Maximum zone-centre phonon frequency without LO shift and band gap for a set of crystals that contain strontium

Below are 7 crystals that contain strontium with their maximum zone-centre phonon frequency without LO shift and band gap. The values come from HSE06 calculations run in VASP. No calculation lies behind the mean atomic mass. It follows directly from the formula.

| crystal | structure | mean atomic mass (u) | max. phonon at Γ, no LO shift (cm⁻¹) | band gap (eV) |
|---|---|---|---|---|
| BaSrTe2 | R-3m | 120.04 | 133 | 2.35 |
| SrMg2AsP | P3m1 | 48.43 | 301 | 2.00 |
| SrCuSeF | P4/nmm | 62.28 | 301 | 2.44 |
| BaSr3O4 | Pm-3m | 58.02 | 305 | 3.92 |
| SrS2 | Immm | 50.58 | 501 | 1.74 |
| SrSiO3 | cubic perovskite | 32.74 | 642 | 4.76 |
| SrGaSiH | P3m1 | 46.61 | 1151 | 0.95 |

In most pairs of crystals, the one with the higher mean atomic mass has the lower maximum zone-centre phonon frequency without LO shift. Compare BaSr3O4 with SrMg2AsP. With 58.02 u against 48.43 u, BaSr3O4 has the higher mean atomic mass. Its maximum zone-centre phonon frequency without LO shift, however, is higher, at 305 cm⁻¹ against 301 cm⁻¹. Among these crystals, SrGaSiH has the highest maximum zone-centre phonon frequency without LO shift (1151 cm⁻¹) and BaSrTe2 the lowest maximum zone-centre phonon frequency without LO shift (133 cm⁻¹).